The table lists the densities of states near the Fermi level of 14 crystals that contain yttrium, calculated with PBE in SIESTA. The structures used here come from an earlier relaxation with PBEsol. Note on the mass column: these values follow from the formulas and are not calculated results.

| crystal | structure | mean atomic mass (u) | DOS within 0.2 eV of the Fermi level (states/eV per atom) |
|---|---|---|---|
| YB6 | Pm-3m | 22.0 | 0.121 |
| YSb | rock salt | 105.3 | 0.145 |
| YSc4N5 | I4/mmm | 33.9 | 0.025 |
| YAl3 | P6_3/mmc | 42.5 | 0.343 |
| Y2In | P6_3/mmc | 97.5 | 1.299 |
| YGaRu3Bi | P-6m2 | 111.8 | 1.036 |
| LaYTi2O6 | I-42m | 42.0 | 0.531 |
| YSc2N3 | I4/mmm | 36.8 | 0.022 |
| YTaB4 | Pmmm | 52.2 | 0.117 |
| YCu | Pnma | 76.2 | 0.679 |
| YNi | Pnma | 73.8 | 0.751 |
| YGaNi3Bi | P-6m2 | 90.6 | 0.864 |
| Y2Al2SiGe | Amm2 | 55.4 | 0.272 |
| YPt | Pnma | 142.0 | 0.567 |

With 1.299 states/eV per atom, the density of states near the Fermi level of Y2In is the highest in the table. The density of states near the Fermi level of YSc2N3, 0.022 states/eV per atom, is the lowest. Crystals with a higher mean atomic mass tend to have a higher density of states near the Fermi level as well, though not without exception. An exception can be seen in YSb and YNi. With a mean atomic mass of 105.3 u against 73.8 u, YSb has the higher mean atomic mass, and still its density of states near the Fermi level is lower: 0.145 states/eV per atom against 0.751 states/eV per atom for YNi. Likewise, the tendency does not hold for YPt and Y2In. YPt has the higher mean atomic mass of the two (142.0 u, while Y2In has 97.5 u), and yet its density of states near the Fermi level (0.567 states/eV per atom) is lower than that of Y2In (1.299 states/eV per atom).